For 8 crystals of space group Pm-3m, the table gives the formation energy, lattice parameter a and density. The calculations used MS0 as implemented in VASP 6.6.1. Mean atomic masses are taken from the formulas, not from the calculations.

| crystal | formation energy (eV/atom) | a (Å) | density (g/cm³) | mean atomic mass (u) |
|---|---|---|---|---|
| Sc3CuO | -1.339 | 4.3423 | 4.3 | 43 |
| Sc3ZnO | -1.461 | 4.3699 | 4.3 | 43 |
| MgSc3O | -1.280 | 4.4991 | 3.2 | 35 |
| Ca3MgO | -1.193 | 4.9908 | 2.1 | 32 |
| Sr3MgO | -1.102 | 5.3348 | 3.3 | 61 |
| Ni3PdSi8 | -0.128 | 5.4878 | 5.1 | 42 |
| Ba3MgO | -1.089 | 5.5959 | 4.3 | 90 |
| NiPd3Si8 | -0.089 | 5.6684 | 5.5 | 50 |

Where the formation energy is higher, the lattice parameter a is usually larger too. The tendency does not hold for Sc3CuO and Sc3ZnO. Although the formation energy of Sc3CuO is higher (-1.339 eV/atom against -1.461 eV/atom), its lattice parameter a is smaller (4.3423 Å against 4.3699 Å). At 5.6684 Å, the lattice parameter a of NiPd3Si8 is the largest in the set. The lattice parameter a of Sc3CuO is the smallest, at 4.3423 Å. Crystals that contain scandium (3 of them) have a mean lattice parameter a of 4.4038 Å, compared with 5.4155 Å for the others. The lattice parameter a increases steadily down the group (Ca3MgO 4.9908 Å, Sr3MgO 5.3348 Å, Ba3MgO 5.5959 Å).